Calculated values, PBE in VASP: surface energy and mean nearest-neighbour distance for 14 films that contain tin, one row per crystal.

```
crystal          crystal structure    film  surface energy (J/m²)  mean nearest-neighbour distance (Å)
SnSe(001)                rock salt  15.1 Å                  0.168                               2.8781
SnPbTeSe(11-20)                R3m   6.7 Å                  0.342                               2.8158
PtSnSe4(110)                  Imma   5.4 Å                  0.382                               2.5028
AuSn4(001)                    Ccce  13.1 Å                  0.447                               2.8384
SrSnSe2(11-20)                R-3m   6.6 Å                  0.589                               3.0063
CdPt2Sn(11-20)               P-6m2   4.1 Å                  0.916                               2.6778
LaCu2Sn2(100)               P4/nmm   6.8 Å                  0.935                               2.7620
Sr2TiSnO6(100)              P4/mbm   8.5 Å                  0.946                               2.0507
Cd2Ni3Sn2(110)                C2/m  11.6 Å                  1.010                               2.5716
HfSn3O8(010)                  Cmmm  10.3 Å                  1.127                               2.0379
HfSnO4(010)                   Cmmm  10.4 Å                  1.214                               2.0350
MgSnN2(11-20)                 P3m1   6.9 Å                  1.255                               2.0245
SnO2(100)                     Pbcn   9.6 Å                  1.477                               2.0386
HfNiSn(110)           half-Heusler   8.6 Å                  1.882                               2.5645
```

The surface energy and the mean nearest-neighbour distance tend to move in opposite directions in this table, although a few rows break the pattern. I note LaCu2Sn2(100) as an exception. Against PtSnSe4(110), it has the higher surface energy (0.935 J/m² against 0.382 J/m²), while its mean nearest-neighbour distance is larger (2.7620 Å against 2.5028 Å). LaCu2Sn2(100) and Sr2TiSnO6(100) have nearly the same surface energy (0.935 J/m² and 0.946 J/m²), but clearly different mean nearest-neighbour distances (2.7620 Å and 2.0507 Å). Of all rows, HfNiSn(110) shows the highest surface energy, at 1.882 J/m². The lowest surface energy belongs to SnSe(001), at 0.168 J/m². The 4 crystals that contain selenium have a mean surface energy of 0.370 J/m², the others one of 1.121 J/m².